Calculations with PBE in GPAW 26.7.0 give the volume per atom, density of states near the Fermi level and density listed below for 21 crystals of space group P4/mmm. The mean atomic mass is not a result of the calculations, but follows directly from the formula.

```
crystal     mean atomic mass (u)  volume per atom (Å³)  DOS within 0.2 eV of the Fermi level (states/eV per atom)  density (g/cm³)
Cr2FeRuN                    55.0                  10.8                                                       1.26            8.429
CaFeCO2                     28.0                  11.4                                                       0.35            4.087
BaAl2PbO6                   49.4                  11.7                                                       0.62            7.043
CaCuO2                      33.9                  12.1                                                       0.18            4.641
TiVPb2O6                    60.9                  12.2                                                       0.22            8.264
Zn5Ni4Ag                    67.0                  12.9                                                       0.34            8.638
Al2NiRu                     53.4                  12.9                                                       0.35            6.858
ReWO6                       58.3                  13.7                                                       0.17            7.056
Co3Pt2Mo5                  104.7                  13.9                                                       0.69           12.486
HfNiSi2                     73.3                  14.4                                                       0.47            8.442
ZrHfB2                      72.8                  14.4                                                       0.57            8.380
TaAl                       104.0                  16.8                                                       0.39           10.246
VBrO2                       40.7                  17.1                                                       0.24            3.949
MgGa6Pd                     68.6                  19.1                                                       0.31            5.981
GaCuTeSe                    85.0                  21.0                                                       0.45            6.731
Ca2CdSnS4                   54.9                  23.1                                                       0.09            3.950
GaHgTeSe                   119.2                  25.4                                                       0.41            7.798
BaCaCu2Se4                  77.5                  25.8                                                       0.31            4.994
CdSnTeSe                   109.4                  28.0                                                       0.23            6.486
CsHg4As3                   145.0                  29.4                                                       0.31            8.190
Cs2InAuI6                  133.9                  43.3                                                       0.12            5.135
```

The largest volume per atom in the table belongs to Cs2InAuI6, at 43.3 Å³, and the smallest to Cr2FeRuN, at 10.8 Å³. In most cases, the crystals with a larger volume per atom are also those with a higher mean atomic mass. One exception concerns Ca2CdSnS4 and Co3Pt2Mo5. The volume per atom is larger for Ca2CdSnS4 (23.1 Å³) than for Co3Pt2Mo5 (13.9 Å³), while the mean atomic mass of Ca2CdSnS4, at 54.9 u, is lower than that of Co3Pt2Mo5, at 104.7 u. The mean volume per atom is 25.1 Å³ for the 4 crystals that contain selenium and 17.0 Å³ for the others. Although the volume per atom of TaAl (16.8 Å³) is close to that of VBrO2 (17.1 Å³), their mean atomic mass differs clearly: 104.0 u against 40.7 u.

Not all of the crystals considered here are necessarily accessible, since calculations of this kind do not decide that, and some exist only on paper.